# Computed volume per atom and band gap for crystals that contain aluminium

The table lists the calculated volume per atom and band gap of 16 crystals that contain aluminium, obtained at the r2SCAN+D3(BJ)-ATM level with the unnamed plane-wave code.

| crystal | structure | volume per atom (Å³) | band gap (eV) |
|---|---|---|---|
| AlBPN | P-6m2 | 14.9 | 0.56 |
| ScAlN2 | P4/mmm | 9.9 | 1.12 |
| LaLuAl2O6 | R32 | 10.4 | 5.43 |
| Ba2AlSbO6 | P4/mmm | 12.8 | 1.06 |
| Al2GaInN4 | I-4 | 11.7 | 2.59 |
| AlCu7 | Fm-3m | 11.6 | 0.00 |
| Al2In2AsP3 | Fmm2 | 23.3 | 1.68 |
| Al2Cu | Cmcm | 14.0 | 0.00 |
| LaYAl2O6 | P4/mmm | 10.4 | 3.70 |
| AlCuTe2 | I-42d | 27.0 | 1.73 |
| Zn3Al3Sb2AsSe3 | Cm | 24.7 | 1.06 |
| Al2InSb3 | Cm | 30.9 | 1.19 |
| Ba2TaAlO6 | Fm-3m | 12.6 | 4.15 |
| AlGaO3 | C2/m | 10.0 | 4.28 |
| HfAlCN | P3m1 | 11.1 | 0.36 |
| Ti6AlSiC4 | P-6m2 | 12.2 | 0.00 |

Knowing the band gap of a crystal here said little about its volume per atom.